**Crystals with the hcp structure and their volume per atom and density**

This page gathers volume per atom and density for 13 crystals with the hcp structure. None of these numbers are measured. They come from revPBE calculations run in VASP 6.6.1.

| crystal | volume per atom (Å³) | density (g/cm³) |
|---|---|---|
| Se | 22.8 | 5.74 |
| Ni | 11.1 | 8.76 |
| Hf | 22.9 | 12.94 |
| In | 28.6 | 6.67 |
| Mg | 23.5 | 1.72 |
| Be | 8.1 | 1.85 |
| Rh | 14.3 | 11.94 |
| Pb | 32.8 | 10.50 |
| Sc | 25.4 | 2.94 |
| Bi | 32.2 | 10.76 |
| Ag | 18.5 | 9.70 |
| Ta | 19.0 | 15.83 |
| Mo | 16.3 | 9.77 |

We do not see any clear link between volume per atom and density for these crystals. To get the density, divide the mean atomic mass by the volume per atom. If the mass is in u and the volume in Å³, a factor of 1.6605 converts the result to g/cm³.

Pb comes out on top in volume per atom, at 32.8 Å³, while Be sits at the bottom with 8.1 Å³. Se and Hf have nearly the same volume per atom (22.8 Å³ and 22.9 Å³), but their density differs clearly: 5.74 g/cm³ against 12.94 g/cm³.